The table below lists the volume per atom and density of 8 crystals of space group I4/mcm, as calculated with HSE06 in the unnamed code. It should be stated that the mean atomic mass follows from the formula alone and is not a calculated quantity.

```
crystal  mean atomic mass (u)  volume per atom (Å³)  density (g/cm³)
Al5Cu                    33.1                16.403             3.35
Ti2Ni                    51.5                14.616             5.85
BaZrO3                   55.3                14.730             6.24
In2Cu                    97.7                19.963             8.13
Ni2B                     42.7                 8.505             8.34
In2Rh                   110.8                20.163             9.13
In2Pt                   141.6                20.505            11.47
Hf2Ni                   138.6                17.981            12.80
```

At the upper end of the range, In2Pt reaches a volume per atom of 20.505 Å³. At the lower end stands Ni2B, with 8.505 Å³. In general, the larger the volume per atom, the higher the mean atomic mass, with some exceptions. This does not hold for Al5Cu and Ti2Ni. The volume per atom is 16.403 Å³ for Al5Cu and 14.616 Å³ for Ti2Ni, while the mean atomic mass is 33.1 u and 51.5 u, so the mean atomic mass of Al5Cu is lower.